The table lists the lattice parameter c, band gap and volume per atom of 8 crystals of space group Pm that contain sulfur, calculated with HSE06+D3 in VASP 6.6.1. No calculation is involved in the mean atomic mass, which is determined by the formula.

```
crystal      mean atomic mass (u)   c (Å)  band gap (eV)  volume per atom (Å³)
Al2Bi2Te3S3                  95.1  10.115            0.9                26.839
Y2Bi2Te3S3                  107.5  10.279            1.2                30.192
ZrTiS6                       41.4   9.043            1.4                19.829
In2Bi2Te3S3                 112.7  10.080            1.0                29.084
HfTiS6                       52.3   9.010            1.4                19.547
Bi2Sb2Te3S3                 114.0  10.394            0.6                29.982
Mo2SeS3                      61.2   6.573            1.5                18.277
Ga2Bi2Te3S3                 103.6   9.989            0.5                26.888
```

In most cases, a larger volume per atom goes with a larger lattice parameter c. The tendency does not hold for Y2Bi2Te3S3 and Bi2Sb2Te3S3. The volume per atom of Y2Bi2Te3S3 is larger, 30.192 Å³ against 29.982 Å³, but its lattice parameter c, 10.279 Å, is smaller than that of Bi2Sb2Te3S3, 10.394 Å. Moving down the group in the series Al2Bi2Te3S3 26.839 Å³, Ga2Bi2Te3S3 26.888 Å³, In2Bi2Te3S3 29.084 Å³, the volume per atom grows at each step.